# Calculated effective electron mass, effective hole mass and minimum direct gap, crystals that contain aluminium

The table lists effective electron mass, effective hole mass and minimum direct gap for 14 crystals that contain aluminium. We compute all values with PBE in CP2K. The structures come from an earlier relaxation with r2SCAN, a different method from the one used here.

| crystal | structure | electron mass (mₑ) | hole mass (mₑ) | minimum direct gap (eV) |
|---|---|---|---|---|
| SrTiAl2O6 | I-42m | 1.34 | 1.034 | 1.661 |
| AlBP2 | P3m1 | 0.43 | 0.434 | 0.924 |
| AlGaIn6S8 | Amm2 | 0.44 | 0.560 | 0.866 |
| YAlO3 | cubic perovskite | 0.45 | 0.744 | 3.534 |
| CaAl2C2 | P-3m1 | 0.39 | 0.473 | 1.883 |
| Al6As5P | Pm | 0.32 | 0.259 | 1.512 |
| LaLuAl2O6 | P-3m1 | 0.39 | 1.746 | 3.757 |
| Al3InO6 | R3 | 0.37 | 2.177 | 3.825 |
| KAlSiO4 | P6_3 | 0.50 | 1.965 | 4.807 |
| LuScAl2O6 | I-42m | 1.17 | 1.142 | 3.009 |
| AlGaBN3 | P3m1 | 0.41 | 0.568 | 3.399 |
| ScAlO3 | C2/c | 2.38 | 0.933 | 3.984 |
| AlGaSb4N6 | Cm | 1.04 | 1.777 | 1.113 |
| AlGaIn4N6 | Cm | 0.08 | 0.201 | 0.501 |

Among these crystals, KAlSiO4 shows the largest minimum direct gap (4.807 eV), while AlGaIn4N6 shows the smallest (0.501 eV). The table shows the effective hole mass mostly following the minimum direct gap: larger minimum direct gap, larger effective hole mass. Not every pair follows the pattern. For YAlO3 and AlGaSb4N6, the minimum direct gaps are 3.534 eV and 1.113 eV, so YAlO3 has the larger minimum direct gap, yet the effective hole masses are 0.744 mₑ and 1.777 mₑ, and the effective hole mass of YAlO3 is the smaller one. Likewise, the comparison of Al6As5P with AlGaIn6S8 runs against the tendency. Al6As5P has the larger minimum direct gap, 1.512 eV compared with 0.866 eV, but its effective hole mass of 0.259 mₑ is smaller than the 0.560 mₑ we compute for AlGaIn6S8. Mean minimum direct gap: 3.511 eV for the 7 crystals that contain oxygen, 1.457 eV for all others.